# Data brief on crystals that contain hafnium: maximum atomic spin moment, mean nearest-neighbour distance and density of states near the Fermi level

I ran PBEsol calculations in GPAW 26.7.0 on 7 crystals that contain hafnium, and the table below collects their maximum atomic spin moment, mean nearest-neighbour distance and density of states near the Fermi level.

| crystal | structure | max. spin moment of an atom (μB) | mean nearest-neighbour distance (Å) | DOS within 0.2 eV of the Fermi level (states/eV per atom) |
|---|---|---|---|---|
| Sr2HfRuO6 | I4/m | 1.384 | 2.1082 | 0.27 |
| Hf2CoNi3Si4 | C222 | 0.492 | 2.3618 | 0.55 |
| HfVN2 | P4/mmm | 0.738 | 2.1722 | 0.72 |
| CaHfFe4 | F-43m | 1.628 | 2.6057 | 0.79 |
| HfCo2Pt2 | I4/mmm | 1.638 | 2.5484 | 0.85 |
| HfCr | WC type | 2.027 | 2.7831 | 0.95 |
| HfCu | CsCl type | 0.067 | 2.7714 | 1.45 |

On the whole, the density of states near the Fermi level follows the mean nearest-neighbour distance: a larger mean nearest-neighbour distance mostly comes with a higher density of states near the Fermi level. Hf2CoNi3Si4 and HfVN2 do not fit the tendency. With 2.3618 Å against 2.1722 Å, Hf2CoNi3Si4 has the larger mean nearest-neighbour distance, while its density of states near the Fermi level of 0.55 states/eV per atom is lower than the 0.72 states/eV per atom of HfVN2. For HfCr and HfCu, a near match in mean nearest-neighbour distance (2.7831 Å, 2.7714 Å) comes with a clear gap in density of states near the Fermi level (0.95 states/eV per atom, 1.45 states/eV per atom). Of all entries, HfCr shows the largest mean nearest-neighbour distance, 2.7831 Å. At the other end is Sr2HfRuO6, with 2.1082 Å.